The table lists 17 crystals that contain tantalum together with their Young's modulus and volume per atom, as calculated with PET-OMat-S in UPET.

```
crystal         structure  Young's modulus (GPa)  volume per atom (Å³)
TaTlPt       half-Heusler                 142.44                  21.1
HfTaSiGe           P2_1/m                 145.20                  16.9
ZrTa3Si2             Fmm2                 266.49                  16.9
Ta8Ni3Pt             I4/m                 210.22                  16.2
TaAl10Cu              R-3                  86.25                  16.1
TaCrP8                 C2                 166.24                  16.1
TaNbP2                 C2                 280.93                  16.0
TaNbSi2              Immm                 199.01                  15.9
Ta4Nb2N3               Cm                 300.73                  13.6
Ti3TaMn4             Fmmm                 176.09                  13.6
Ta5C6            P6_3/mcm                 363.34                  12.0
TaNb5C2N4              Cm                 388.64                  11.9
TaNb5N6              Amm2                 526.03                  11.1
Zr2Ta2VN5           P-6m2                 434.50                  11.0
Ta2Nb3WC3N3          P31m                 401.18                  10.9
Ta3NiC4              Immm                 370.01                  10.4
TaCr4C5              R-3m                 343.01                   9.1
```

Where the Young's modulus is higher, the volume per atom is usually smaller. TaNb5N6 and TaCr4C5 go against this. The Young's modulus of TaNb5N6 is higher (526.03 GPa versus 343.01 GPa), but its volume per atom, 11.1 Å³, is larger than the 9.1 Å³ of TaCr4C5. The same happens with ZrTa3Si2 and TaAl10Cu. At 266.49 GPa, ZrTa3Si2 has the higher Young's modulus (86.25 GPa for TaAl10Cu), and still its volume per atom of 16.9 Å³ is larger than the 16.1 Å³ found for TaAl10Cu. Of the crystals in the table, TaTlPt has the largest volume per atom, at 21.1 Å³, and TaCr4C5 the smallest, at 9.1 Å³. For the 5 crystals that contain carbon, the volume per atom comes to 10.9 Å³ on average, against 15.4 Å³ for the remaining ones.